# Films that contain nitrogen, calculated ionisation energy, electron affinity and minimum direct gap

Calculated values of ionisation energy, electron affinity and minimum direct gap are given below for 9 films that contain nitrogen. All calculations used PBE0 and were run in the unnamed plane-wave code. Structural relaxation was carried out separately, with PBEsol, prior to these calculations.

```
crystal           crystal structure    film  ionisation energy (eV)  electron affinity (eV)  minimum direct gap (eV)
Si2N2O(110)                  Cmc2_1   4.7 Å                    8.06                    2.50                    5.779
ScInN2(010)                      Cm   8.9 Å                    5.38                    2.44                    2.934
NaScZn4N4(100)                 P2/m   5.8 Å                    4.43                    1.88                    2.549
Sc2AlInN4(11-20)               R-3m   4.7 Å                    4.53                    2.62                    1.973
YScInN3(11-20)                 P3m1  10.0 Å                    4.50                    1.90                    2.600
GaIn3N4(11-20)                  R3m   8.6 Å                    6.16                    4.13                    2.055
ScAlN2(110)                  P4/mmm  17.2 Å                    4.50                    1.61                    2.893
Ca2VN3(001)                    C2/c  17.2 Å                    5.46                    2.06                    3.430
Sc3InN4(11-20)                 R-3m   8.0 Å                    4.48                    2.40                    2.184
```

The highest ionisation energy belongs to Si2N2O(110) (8.06 eV) and the lowest to NaScZn4N4(100) (4.43 eV). There is a general tendency for the electron affinity to be larger where the ionisation energy is higher. This does not hold for every pair. Ca2VN3(001) has the higher ionisation energy (5.46 eV against 4.53 eV for Sc2AlInN4(11-20)), yet its electron affinity is smaller: 2.06 eV against 2.62 eV. Averaged over the 6 crystals that contain scandium, the ionisation energy is 4.64 eV. For the others the mean is 6.56 eV.